Calculated data: band gaps of 11 crystals of two elements. Method: PBEsol. Program: SIESTA. Structures were relaxed with HSE06 before these calculations. The column for mean atomic mass is not computed. It is taken from the chemical formula.

| crystal | structure | band gap (eV) | mean atomic mass (u) |
|---|---|---|---|
| ZnTe | P6_422 | 0.47 | 96.5 |
| Al4C3 | R-3m | 1.21 | 20.6 |
| WO3 | Pbcn | 1.36 | 58.0 |
| BaS | NiAs type | 1.98 | 84.7 |
| GeC | P6_3mc | 2.11 | 42.3 |
| SiC | P6_3mc | 2.11 | 20.0 |
| Ge3N4 | P6_3/m | 2.28 | 39.1 |
| BaO | NiAs type | 2.37 | 76.7 |
| Ta2O5 | C2/m | 3.13 | 63.1 |
| HfO2 | Pca2_1 | 4.22 | 70.2 |
| CaF2 | fluorite | 7.08 | 26.0 |

CaF2 has the largest band gap in the table, 7.08 eV. ZnTe has the smallest band gap, 0.47 eV. The band gap does not follow the mean atomic mass in any clear way in these data.